This table records the band gaps calculated for 8 crystals of three elements. SIESTA was used with PBEsol throughout. Structural relaxation had been done beforehand with rev-vdW-DF2. No calculation was needed for the mean atomic mass, which followed from the formula.

```
crystal,mean atomic mass (u),band gap (eV)
WAsBr (P-6m2),112.9,0.00
PtWSe4 (P3m1),115.8,0.00
HgBiS2 (P3m1),118.4,0.00
PtReSe4 (P3m1),116.2,0.00
GaInSe2 (Cm),85.6,0.33
CdSnO2 (Pm),65.8,0.45
MoTeSe (P-6m2),100.8,0.51
MgAl2H8 (P-3m1),7.8,4.17
```

In most cases, a larger band gap went with a lower mean atomic mass. One counterexample was MoTeSe, whose band gap of 0.51 eV was larger than that of GaInSe2, at 0.33 eV. Its mean atomic mass, 100.8 u, was nevertheless higher than the 85.6 u found for GaInSe2.